Degree of spin polarisation near the Fermi level, density of states near the Fermi level and net spin moment per atom of crystals that contain iridium

We start from a table of 8 crystals that contain iridium. The columns give the degree of spin polarisation near the Fermi level, density of states near the Fermi level and net spin moment per atom, which were obtained from PBE calculations run in GPAW. Before these calculations, the crystal structures had been relaxed with PBEsol. Unlike the other columns, the mean atomic mass was not calculated with the method above but worked out from the formula.

```
crystal,structure,degree of spin polarisation (%),DOS within 0.2 eV of the Fermi level (states/eV per atom),mean atomic mass (u),net moment per atom (μB)
Sr2IrSnO6,P4/mmm,5.87,0.405,58,0.0
Co3IrSi3Ge,Pm,22.54,0.432,66,0.1
Al4CoCu2Ir,P4mm,0.03,0.287,61,0.1
Al5Cu2IrRu,Pmm2,21.42,0.657,62,0.1
Co2IrMo,P4/mmm,11.40,0.886,102,0.2
AlCoNiIr,Pmmm,28.48,1.208,84,0.4
Co2AgIr,P4/mmm,51.13,1.111,104,1.1
Co2Ir,I4/mcm,35.97,1.390,103,1.2
```

The highest degree of spin polarisation near the Fermi level in the table belongs to Co2AgIr (51.13 %). The lowest belongs to Al4CoCu2Ir (0.03 %). There is a clear tendency here: where the degree of spin polarisation near the Fermi level is higher, the density of states near the Fermi level is usually higher too. A departure from this is found for Co3IrSi3Ge and Co2IrMo. Although the degree of spin polarisation near the Fermi level of Co3IrSi3Ge is higher (22.54 % versus 11.40 %), its density of states near the Fermi level is lower (0.432 states/eV per atom versus 0.886 states/eV per atom).